**Results for crystals that contain cobalt: minimum optical phonon frequency, longitudinal speed of sound, Debye temperature and shear modulus**

For 20 crystals that contain cobalt, I calculated the minimum optical phonon frequency, longitudinal speed of sound, Debye temperature and shear modulus with PET-OMat-S, using UPET 0.3.1. The values are collected below.

\begin{tabular}{lrrrr}
\hline
crystal & min. optical phonon at Γ (cm⁻¹) & longitudinal speed of sound (km/s) & elastic Debye temperature (K) & shear modulus (GPa) \\
\hline
Nb3Co6PtW3 (Cm) & 69 & 5.311 & 393 & 102 \\
Mn2Co2N (P4/mmm) & 114 & 5.600 & 458 & 69 \\
FeCo3 (P-3m1) & 84 & 4.856 & 374 & 55 \\
CoPdGe (P4/nmm) & 94 & 4.803 & 310 & 47 \\
Co4Ru (C2/m) & 142 & 5.455 & 460 & 96 \\
CoW7 (Im-3m) & 88 & 4.941 & 348 & 122 \\
CoNi4Pt3Si8 (Pm) & 77 & 5.498 & 390 & 66 \\
FeCo2Te4 (C2/m) & 78 & 3.606 & 280 & 44 \\
TiAlCoIr (Pmmm) & 138 & 5.451 & 396 & 80 \\
Co3Ni4Pt (P2/m) & 122 & 5.343 & 433 & 95 \\
FeCo3Se8 (R-3) & 107 & 5.285 & 401 & 69 \\
Co3W3Si2GeSn (Pm) & 74 & 4.803 & 297 & 52 \\
CoNiCu2 (I-4m2) & 187 & 5.381 & 404 & 66 \\
TiAlCoMo (F-43m) & 108 & 5.505 & 320 & 35 \\
Fe4Co2NiPt (Amm2) & 60 & 4.898 & 318 & 48 \\
SrCo2O3 (Cmmm) & 124 & 5.458 & 463 & 58 \\
HfCoIrSi2 (Cmme) & 62 & 5.342 & 390 & 91 \\
CoRhRu (Imm2) & 158 & 5.904 & 495 & 140 \\
MnCoNi2B4 (Pm) & 187 & 7.742 & 698 & 126 \\
Co2Ni3Cu2 (Cm) & 124 & 5.627 & 443 & 80 \\
\hline
\end{tabular}

As a rule, though not without exceptions, a higher Debye temperature goes together with a higher minimum optical phonon frequency in this table. An exception is Nb3Co6PtW3: its Debye temperature (393 K) is higher than that of CoPdGe (310 K), yet its minimum optical phonon frequency (69 cm⁻¹) is lower than that of CoPdGe (94 cm⁻¹). Nb3Co6PtW3 and TiAlCoIr are practically equal in Debye temperature (393 K, 396 K) yet differ clearly in minimum optical phonon frequency (69 cm⁻¹, 138 cm⁻¹).